Point defects in crystals that contain tantalum and their distance to the site's neighbours and maximum gap near the Fermi level

We use the unnamed code with r2SCAN to calculate the distance to the site's neighbours and maximum gap near the Fermi level of 7 point defects in crystals that contain tantalum. The table shows the results.

```
crystal   crystal structure                      defect  mean distance to neighbours (Å)  max. gap near the Fermi level (eV)
Ta2O5                  Cmmm                    12.5% Bi                            2.064                               1.621
YTaO4                  C2/c  Ba-doped, cell of 24 atoms                            2.605                               3.646
TaCu3Te4              P-43m  Se-doped, cell of 32 atoms                            2.465                               1.268
ScTaO4                 P2/c  Nb-doped, cell of 24 atoms                            2.009                               4.229
TaGaO4                 P2/c                     6.25% S                            2.304                               2.672
TaNO                   C2/m  Bi-doped, cell of 48 atoms                            2.193                               1.646
TaNbO5                 Immm   W-doped, cell of 28 atoms                            1.895                               2.220
```

The largest maximum gap near the Fermi level we find is that of Nb-doped ScTaO4, 4.229 eV, and the smallest maximum gap near the Fermi level is that of Se-doped TaCu3Te4, 1.268 eV. In this table, the distance to the site's neighbours and the maximum gap near the Fermi level show no clear relation.